Table of band gap and net spin moment per atom: single layers that contain bromine

This table holds the band gap and net spin moment per atom of 8 single layers that contain bromine. All values were computed in GPAW 26.7.0 at the LDA level. Before these calculations, the structures had been relaxed with rev-vdW-DF2.

| crystal | band gap (eV) | net moment per atom (μB) |
|---|---|---|
| CrCoS2Br2 | 0.00 | 0.49 |
| CrGaS2Br2 | 0.25 | 0.50 |
| CrBr3 | 1.34 | 0.75 |
| VFeBr6 | 0.00 | 0.75 |
| MnZnBr4 | 1.13 | 0.83 |
| CrSBr | 0.28 | 1.00 |
| FeBr3 | 0.00 | 1.23 |
| FeBr2 | 0.00 | 1.33 |

The largest net spin moment per atom in the set belongs to FeBr2 at 1.33 μB, the smallest to CrCoS2Br2 at 0.49 μB. Sorted by net spin moment per atom, the crystals show no clear pattern in their band gaps. Split by whether they contain iron, the crystals give mean net spin moments per atom of 1.10 μB (the 3 that do) and 0.71 μB (the rest).